Crystals that contain potassium and their calculated band gap, density and volume per atom

Listed below are the calculated band gap, density and volume per atom of 10 crystals that contain potassium. The calculations were done with PBE+D3 in CP2K.

| crystal | structure | band gap (eV) | density (g/cm³) | volume per atom (Å³) |
|---|---|---|---|---|
| KNaTe | half-Heusler | 1.96 | 2.7 | 39.54 |
| KInSeO | Pmm2 | 0.00 | 3.9 | 26.25 |
| KAu2 | P6/mmm | 0.00 | 8.9 | 26.94 |
| KIO3 | P1 | 2.14 | 3.9 | 18.37 |
| K3Sb | P6_3/mmc | 0.44 | 2.3 | 43.54 |
| K2SnBr6 | P4/mnc | 1.14 | 3.7 | 33.79 |
| K4CdAs2 | R-3m | 0.65 | 2.6 | 38.84 |
| K3Bi | Fm-3m | 0.27 | 3.3 | 40.64 |
| K2InTlSe2O2 | Pmm2 | 0.00 | 4.5 | 27.10 |
| K4HgAs2 | R-3m | 0.76 | 3.1 | 38.53 |

The density ranges from 2.3 g/cm³ for K3Sb to 8.9 g/cm³ for KAu2. Looking down the table, one sees that the density mostly runs opposite to the volume per atom: crystals with a larger volume per atom usually have a lower density.

KAu2 is an exception to this trend: its volume per atom is larger than that of KIO3 (26.94 Å³ against 18.37 Å³), yet its density is higher (8.9 g/cm³ against 3.9 g/cm³). Its larger volume per atom would make KAu2 less dense, but its mean atomic mass of 144.35 u, against 42.80 u for KIO3, more than makes up for this. Density is mean atomic mass divided by volume per atom, which explains the result completely. The volume per atom hardly distinguishes KAu2 (26.94 Å³) from K2InTlSe2O2 (27.10 Å³), but the density does: 8.9 g/cm³ against 4.5 g/cm³. It is common for PBE+D3 to give band gaps that are smaller than the measured ones.